CP2K calculations with PBEsol provided the formation energy and band gap of the 14 crystals that contain barium in the table. Values of the mean atomic mass were not calculated but follow from the composition stated in the formula.

| crystal | formation energy (eV/atom) | mean atomic mass (u) | band gap (eV) |
|---|---|---|---|
| Ba4Bi3 (I-43d) | −0.94 | 168.0 | 0.00 |
| BaMgTe4 (P2_1/c) | −0.75 | 112.0 | 1.05 |
| BaZrAl8 (C2/m) | −0.15 | 44.4 | 0.00 |
| Ba2ZrTiSe6 (Fm-3m) | −1.48 | 88.8 | 0.00 |
| BaSr3Sb2O (I4mm) | −1.61 | 94.2 | 0.65 |
| BaAl9FeNi (P-6m2) | −0.37 | 41.2 | 0.00 |
| BaW2Se6 (C2/m) | −0.57 | 108.8 | 0.46 |
| BaCaTi2O6 (P4mm) | −3.22 | 36.9 | 1.72 |
| Ba3Sn2O7 (I4/mmm) | −2.28 | 63.5 | 1.34 |
| Ba4Te3Se (Pm-3m) | −1.82 | 126.4 | 1.48 |
| Ba2ZnMoO6 (Fm-3m) | −2.44 | 53.2 | 2.21 |
| BaSrHfPbO6 (P4_2/mmc) | −2.58 | 70.7 | 1.74 |
| BaBiO3 (cubic perovskite) | −1.82 | 78.9 | 0.00 |
| BaCr2SnO6 (P4/mmm) | −2.00 | 45.6 | 0.00 |

The formation energy ranges from −3.22 eV/atom for BaCaTi2O6 to −0.15 eV/atom for BaZrAl8. Where the band gap is larger, the formation energy is mostly lower.

Although BaMgTe4 has a larger band gap than BaCr2SnO6 (1.05 eV and 0.00 eV), its formation energy of −0.75 eV/atom is higher than the −2.00 eV/atom of BaCr2SnO6. BaW2Se6 and BaBiO3 also run counter to the tendency. Although BaW2Se6 has the larger band gap, at 0.46 eV compared with 0.00 eV, its formation energy of −0.57 eV/atom is higher than the −1.82 eV/atom of BaBiO3. The 7 crystals in the table that contain oxygen differ in mean formation energy from the others: −2.28 eV/atom compared with −0.87 eV/atom.